### Ionisation energy, band gap and electron affinity of sheets that contain magnesium: calculated values

The following table gives calculated values of the ionisation energy, band gap and electron affinity for 8 sheets that contain magnesium. All calculations were carried out with LDA in GPAW 26.7.0. The atomic positions and cells had been relaxed with PBE+D3(BJ) before the present calculations were made.

```
crystal	form	ionisation energy (eV)	band gap (eV)	electron affinity (eV)
MgZnI4	2 layers	6.383	1.85	4.529
MgCdCl4	3 layers	8.234	3.78	4.451
MgHgI4	2 layers	6.108	1.66	4.450
MgZnCl4	2 layers	8.065	4.23	3.837
MgZnBr4	single layer	7.396	3.58	3.818
MgI2	2 layers	6.640	3.64	2.998
MgCl2	3 layers	8.269	5.45	2.819
Mg4H2O5	2 layers	3.840	2.73	1.113
```

The values of the band gap spanned the range between MgHgI4, with 1.66 eV, and MgCl2, with 5.45 eV. As a tendency, the band gap increased along with the ionisation energy across the table. An exception was found in MgZnI4 and Mg4H2O5. Although the ionisation energy was higher for MgZnI4 (6.383 eV) than for Mg4H2O5 (3.840 eV), the band gap of MgZnI4 was smaller: 1.85 eV against 2.73 eV. For the 3 crystals that contain chlorine, the mean band gap was 4.49 eV. For the rest of the table it was 2.69 eV. The ionisation energy of MgCdCl4, 8.234 eV, lay close to that of MgCl2, 8.269 eV. Their band gap, on the other hand, was clearly different: 3.78 eV against 5.45 eV.